# Table of band gaps for crystals of space group R3c

This table reports the band gaps of 7 crystals of space group R3c, calculated with HSE06 using VASP 6.6.1. All crystal structures were relaxed beforehand with r2SCAN. The mean atomic mass is not a calculated result but follows directly from the chemical formula.

| crystal | mean atomic mass (u) | band gap (eV) |
|---|---|---|
| Ag3AsO4 | 57.82 | 1.452 |
| LiTaS3 | 56.81 | 1.598 |
| ZnSnO3 | 46.42 | 3.136 |
| VInO3 | 42.75 | 2.085 |
| LiNbS3 | 39.21 | 1.492 |
| NaNbO3 | 32.78 | 4.309 |
| TiNiO3 | 30.91 | 3.986 |

With 4.309 eV, NaNbO3 shows the largest band gap in the table, while the smallest band gap, 1.452 eV, belongs to Ag3AsO4. There is a general tendency for the band gap to be smaller where the mean atomic mass is higher. Compared with LiNbS3, ZnSnO3 has a higher mean atomic mass (46.42 u vs. 39.21 u) and still a larger band gap (3.136 eV vs. 1.492 eV), contrary to the trend.